### Calculated density, elastic constant C13, bulk modulus and shear modulus for crystals of space group I4/m

With PET-OMat-S in UPET, we calculate the density, elastic constant C13, bulk modulus and shear modulus of 21 crystals of space group I4/m and list them below.

| crystal | density (g/cm³) | C13 (GPa) | bulk modulus (GPa) | shear modulus (GPa) |
|---|---|---|---|---|
| Li4InH4 | 2.54 | 24.7 | 36.60 | 23.7 |
| Ba2CuWSe6 | 6.22 | 28.5 | 45.31 | 11.9 |
| Sr2CdMoS6 | 4.18 | 44.1 | 58.15 | 18.0 |
| Ag4TeSe5 | 7.07 | 41.8 | 59.21 | 19.8 |
| ZrO2 | 4.59 | 24.5 | 70.71 | 41.0 |
| Y4ScAs5 | 5.36 | 24.4 | 74.00 | 47.8 |
| Hf5S4 | 9.69 | 66.6 | 102.00 | 55.0 |
| Fe4W | 11.69 | 117.7 | 140.57 | 79.5 |
| Co4Rh | 9.64 | 113.9 | 143.32 | 83.0 |
| ThAl4C4 | 5.65 | 72.0 | 155.32 | 94.3 |
| Co4NiSi10 | 4.96 | 132.3 | 163.37 | 62.3 |
| Cu4W | 11.42 | 144.4 | 169.61 | 33.3 |
| Sc4InN5 | 5.12 | 109.1 | 183.47 | 129.2 |
| AlNi4 | 7.79 | 154.9 | 186.95 | 79.4 |
| LuSc4N5 | 5.92 | 95.1 | 187.94 | 147.6 |
| Sc4GaN5 | 4.71 | 112.5 | 191.30 | 126.5 |
| CrNi4 | 8.83 | 164.6 | 206.56 | 104.1 |
| Co4W | 12.06 | 172.1 | 213.35 | 109.7 |
| AlPt4 | 17.48 | 192.4 | 217.96 | 41.0 |
| Zr4HfN5 | 8.46 | 115.3 | 240.21 | 130.4 |
| HfV4N5 | 7.85 | 117.9 | 253.47 | 144.8 |

The bulk modulus ranges from 36.60 GPa for Li4InH4 to 253.47 GPa for HfV4N5. Crystals with a higher bulk modulus mostly have a higher elastic constant C13 as well. LuSc4N5 and Fe4W break the tendency. The bulk modulus is higher for LuSc4N5 (187.94 GPa, against 140.57 GPa), while the elastic constant C13 is lower for LuSc4N5 (95.1 GPa, against 117.7 GPa). Another exception appears when we compare Sc4GaN5 with Co4NiSi10. Although Sc4GaN5 shows the higher bulk modulus (191.30 GPa against 163.37 GPa for Co4NiSi10), its elastic constant C13 is lower, with 112.5 GPa against 132.3 GPa. If we take the 5 crystals that contain nitrogen, their bulk modulus averages 211.28 GPa. The rest average 127.69 GPa.